The table lists 12 crystals that contain aluminium with their mean nearest-neighbour distance, formation energy and Fermi velocity. All values were calculated with LDA in SIESTA 5.4.2.

| crystal | structure | mean nearest-neighbour distance (Å) | formation energy (eV/atom) | mean Fermi velocity (×10⁵ m/s) |
|---|---|---|---|---|
| Mn2AlCu | Pmmm | 2.504 | 0.0832 | 2.597 |
| AlMo | R-3m | 2.753 | 0.0000 | 6.091 |
| AlCuAg | P3m1 | 2.572 | -0.0234 | 9.460 |
| AlNiRu2 | F-43m | 2.541 | -0.0719 | 1.643 |
| NbAlC2 | P4/mmm | 2.171 | -0.0886 | 4.819 |
| GaAlAs2 | P4/mmm | 2.635 | -0.1606 | 6.883 |
| Al2Ru | antifluorite | 2.497 | -0.3018 | 7.752 |
| AlAu2 | I4/mmm | 2.708 | -0.3923 | 11.821 |
| AlAgPtRh | Pmmm | 2.685 | -0.4221 | 3.550 |
| AlNi2 | I4/mmm | 2.403 | -0.4945 | 3.909 |
| Al2CoRh | Heusler | 2.496 | -0.8821 | 3.921 |
| TiAlIr2 | P4/mmm | 2.636 | -0.9569 | 5.101 |

Here the formation energy and the mean nearest-neighbour distance seem unrelated. Neither tracks the other in a clear way. The highest formation energy belongs to Mn2AlCu, at 0.0832 eV/atom. The lowest belongs to TiAlIr2, at -0.9569 eV/atom.